Computed effective hole mass and minimum direct gap for crystals of space group Cm

Below are 17 crystals of space group Cm with their effective hole mass and minimum direct gap, calculated with r2SCAN using VASP. No calculation was needed for the mean atomic mass. It is fixed by each formula.

| crystal | mean atomic mass (u) | hole mass (mₑ) | minimum direct gap (eV) |
|---|---|---|---|
| AlIn3N4 | 53 | 0.293 | 0.75 |
| Ge2TeS | 76 | 0.325 | 0.76 |
| Ge6Te5Se | 96 | 0.212 | 0.82 |
| In4BP5 | 62 | 0.171 | 0.85 |
| Sc2Ge2Te3S2 | 76 | 0.356 | 0.89 |
| AlGa3InAs4P | 68 | 0.324 | 1.02 |
| Y2In3BN6 | 51 | 1.155 | 1.10 |
| AlGaIn2S5O | 50 | 1.217 | 1.17 |
| MgCd4Te4S | 102 | 0.287 | 1.34 |
| Y3Sc2In3N8 | 51 | 0.558 | 1.64 |
| AlGa2In2P5 | 55 | 0.249 | 1.83 |
| Ba4Y2ScInSe10 | 93 | 0.520 | 1.89 |
| Al5GaAs2P4 | 40 | 0.382 | 1.93 |
| Li2AsPS6 | 31 | 1.130 | 2.11 |
| YScAl2N4 | 30 | 0.556 | 2.19 |
| HfTi3O8 | 38 | 2.671 | 3.00 |
| ZrSi2GeO8 | 29 | 2.545 | 4.85 |

Where the mean atomic mass is higher, the effective hole mass is usually smaller. The tendency does not hold for Ba4Y2ScInSe10 and AlIn3N4. With 93 u, Ba4Y2ScInSe10 has a higher mean atomic mass than AlIn3N4 (53 u), while its effective hole mass, 0.520 mₑ, is larger than that of AlIn3N4 (0.293 mₑ). HfTi3O8 has the largest effective hole mass in the table, at 2.671 mₑ. In4BP5 has the smallest effective hole mass, at 0.171 mₑ.